Debye temperature, effective hole mass and minimum optical phonon frequency of crystals that contain sulfur from calculation

The following table gives calculated values of Debye temperature, effective hole mass and minimum optical phonon frequency for 10 crystals that contain sulfur. The calculations were carried out in the unnamed plane-wave code at the PBEsol level.

```
crystal	structure	elastic Debye temperature (K)	hole mass (mₑ)	min. optical phonon at Γ (cm⁻¹)
NaCdAgSiS4	I-4	240.07	1.2	44
YS2	C2/m	334.61	1.1	85
LiAgB2S4	I-4	430.79	1.0	85
AlAg2BS4	I-4	298.86	0.8	35
ZnBeS2	Pmc2_1	474.97	0.6	79
Mg2Zn2CdS5	I-4m2	308.04	0.5	52
Mg5Te4S	I-4m2	197.06	0.5	38
AlInCu2SeS3	P1	310.29	0.4	67
Ga2CuPS2	I-4m2	384.49	0.3	77
MgCdHg3S5	Imm2	190.52	0.2	24
```

On the whole, the Debye temperature is higher where the minimum optical phonon frequency is higher, even if not every pair of crystals follows this pattern. An exception to the trend appears when YS2 is compared with ZnBeS2. The minimum optical phonon frequency of YS2, 85 cm⁻¹, is higher than that of ZnBeS2, 79 cm⁻¹, and still its Debye temperature is lower, 334.61 K against 474.97 K. The mean minimum optical phonon frequency amounts to 38 cm⁻¹ among the 3 crystals that contain magnesium and to 67 cm⁻¹ among the remaining ones.